For 9 crystals with the fluorite structure, the table gives the minimum direct gap, elastic constant C44 and transverse speed of sound, all calculated in GPAW 26.7.0 at the PBEsol level.

```
crystal  minimum direct gap (eV)  C44 (GPa)  transverse speed of sound (km/s)
SrI2                       2.968        3.7                              1.33
SrBr2                      4.354        6.6                              1.64
BaCl2                      5.491       10.9                              1.89
SrCl2                      5.348       10.3                              2.18
CdF2                       3.375       20.1                              2.19
BaF2                       6.819       24.5                              2.23
CaCl2                      4.696        7.1                              2.44
CeO2                       2.053       60.9                              3.34
CaF2                       7.474       33.1                              3.60
```

The highest elastic constant C44 in the table belongs to CeO2, at 60.9 GPa, and the lowest elastic constant C44 belongs to SrI2, at 3.7 GPa. On the whole, a higher transverse speed of sound goes along with a higher elastic constant C44 in this table. CaCl2 doesn't follow this tendency: its transverse speed of sound is higher than that of BaCl2 (2.44 km/s against 1.89 km/s), yet its elastic constant C44 is lower (7.1 GPa against 10.9 GPa). For the 3 crystals that contain strontium, the mean elastic constant C44 comes to 6.9 GPa. The remaining crystals average 26.1 GPa.